Using GPAW and r2SCAN, the band gap and mean nearest-neighbour distance were calculated for 10 films that contain indium. The results are tabulated below.

```
crystal           crystal structure                     film  band gap (eV)  mean nearest-neighbour distance (Å)
In2Pd(010)                   I4/mmm                    7.3 Å            0.0                                2.825
In3Ru(001)                 P4_2/mnm                    3.6 Å            0.0                                2.692
AlInAs2(10-10)                P-3m1                   10.0 Å            0.0                                2.641
InAs(110)               zinc blende                   10.8 Å            1.0                                2.627
AlIn2As3(100)                 I-4m2                    8.4 Å            1.4                                2.536
InP(11-20)                 wurtzite                    4.2 Å            2.3                                2.484
Al2InAs3(11-20)                P3m1                    6.2 Å            0.8                                2.469
InCuSe2(110)                  I-42d                    6.1 Å            0.9                                2.417
InN(11-20)                 wurtzite                    7.1 Å            0.7                                2.098
Al3In2B10(10-11)                  –  10 Å, In at the surface            0.0                                1.914
```

The mean nearest-neighbour distances range from 1.914 Å for Al3In2B10(10-11) to 2.825 Å for In2Pd(010). In this set of crystals, the band gap shows no clear dependence on the mean nearest-neighbour distance. For InP(11-20) the mean nearest-neighbour distance is 2.484 Å and the band gap 2.3 eV. For Al2InAs3(11-20) the values are 2.469 Å and 0.8 eV, so only the band gap differs appreciably.